The values below are minimum optical phonon frequency, maximum zone-centre phonon frequency without LO shift and density of 14 crystals that contain antimony, computed with PET-OMAD-S as implemented in UPET. The mean atomic mass requires no calculation beyond the formula itself.

| crystal | structure | min. optical phonon at Γ (cm⁻¹) | mean atomic mass (u) | max. phonon at Γ, no LO shift (cm⁻¹) | density (g/cm³) |
|---|---|---|---|---|---|
| BiSb | R3m | 81 | 165.37 | 115.7 | 8.5 |
| AuPdSb8 | C222 | -27 | 127.75 | 124.5 | 8.4 |
| CdPbSbP | R3m | 24 | 118.09 | 262.6 | 6.2 |
| CaSn2Sb2 | P-3m1 | 50 | 104.20 | 115.9 | 5.7 |
| Sc3SbTe5Se | Cm | 52 | 97.36 | 251.6 | 5.6 |
| GaIn2Sb2P | P3m1 | 35 | 95.64 | 301.0 | 5.4 |
| In2SbP | R-3m | 72 | 95.59 | 180.1 | 6.7 |
| Bi2Sb2P3Cl3 | Cm | -26 | 86.08 | 426.9 | 5.1 |
| GaInSbP | R3m | 31 | 84.32 | 330.4 | 5.2 |
| Ga2SbAs2P | Cm | 41 | 73.67 | 342.3 | 5.2 |
| GaInSb2N4 | P3m1 | 25 | 60.51 | 631.2 | 6.0 |
| Ga5BSb2N4 | P3m1 | 26 | 54.91 | 975.3 | 6.1 |
| Sc6AlB2Sb | P4/mmm | 102 | 44.01 | 542.8 | 3.8 |
| AlB2SbP2 | I-4m2 | 136 | 38.72 | 642.6 | 3.9 |

The maximum zone-centre phonon frequency without LO shift ranges from 115.7 cm⁻¹ for BiSb to 975.3 cm⁻¹ for Ga5BSb2N4. Most crystals with a higher mean atomic mass show a lower maximum zone-centre phonon frequency without LO shift, although the pattern is not strict. Against this tendency, CdPbSbP combines a higher mean atomic mass than In2SbP (118.09 u against 95.59 u) with a maximum zone-centre phonon frequency without LO shift that is higher (262.6 cm⁻¹ against 180.1 cm⁻¹). A mean maximum zone-centre phonon frequency without LO shift of 720.2 cm⁻¹ holds for the 3 crystals that contain boron, and a mean of 280.2 cm⁻¹ for all others.

In this table, imaginary phonon frequencies are listed as negative numbers. Any such entry shows that the structure is unstable in its current form.